This table gives calculated values of the maximum atomic spin moment and maximum gap near the Fermi level for 9 point defects in crystals that contain copper, obtained with PBEsol in CP2K. The structures used here come from an earlier relaxation with r2SCAN.

| crystal | crystal structure | defect | max. spin moment of an atom (μB) | max. gap near the Fermi level (eV) |
|---|---|---|---|---|
| CuCSN | P6_3mc | O-doped, cell of 32 atoms | 0.552 | 1.34 |
| ZnCu2O4 | I4_1/a | Cu-on-Zn antisite, cell of 28 atoms | 0.658 | 0.32 |
| CuBC4N4 | P-43m | Cd-doped, cell of 40 atoms | 0.093 | 2.99 |
| VMnCuO4 | Cmcm | Hf-doped, cell of 28 atoms | 4.631 | 0.56 |
| GaCuO2 | R-3m | Ga vacancy, cell of 27 atoms | 0.319 | 0.90 |
| TaCu3Se4 | P-43m | Cu-on-Ta antisite, cell of 32 atoms | 0.291 | 1.09 |
| Cu2AgPS4 | Pmn2_1 | Pb-doped, cell of 32 atoms | 0.275 | 0.32 |
| YCuO2 | R-3m | Ti-doped, cell of 28 atoms | 0.930 | 2.04 |
| CuAgPO4 | P2_1/c | Ag-on-P antisite, cell of 28 atoms | 0.000 | 1.04 |

Here the maximum gap near the Fermi level and the maximum atomic spin moment do not vary together in any recognizable way.